Here the bulk modulus and minimum optical phonon frequency of 12 crystals of space group P-4m2 are shown. Each value was calculated in UPET, with PET-MAD-S 1.6 as the method.

```
crystal	bulk modulus (GPa)	min. optical phonon at Γ (cm⁻¹)
MoSiC2	192.3	215.60
GaInN2	160.5	152.22
Ba2Hf2H3N3	105.1	81.15
Al2AsP	72.5	127.59
NaCuSnN2	70.5	33.98
Ga2SbP	60.9	78.44
GaInAs2	58.2	66.44
AlIn5As6	57.7	40.26
Al2GaInSb4	48.0	41.85
RbYCdN2	41.5	48.14
AgInTe2	41.2	32.27
RbMgInP2	29.2	63.29
```

As a rule, crystals with a higher minimum optical phonon frequency are seen to have a higher bulk modulus as well, although there are exceptions. An exception to this tendency is formed by RbMgInP2 and NaCuSnN2. The minimum optical phonon frequency of RbMgInP2 is higher (63.29 cm⁻¹ against 33.98 cm⁻¹), yet its bulk modulus (29.2 GPa) is lower than that of NaCuSnN2 (70.5 GPa). For MoSiC2, the minimum optical phonon frequency is highest in the table, at 215.60 cm⁻¹. For AgInTe2, it is lowest, at 32.27 cm⁻¹.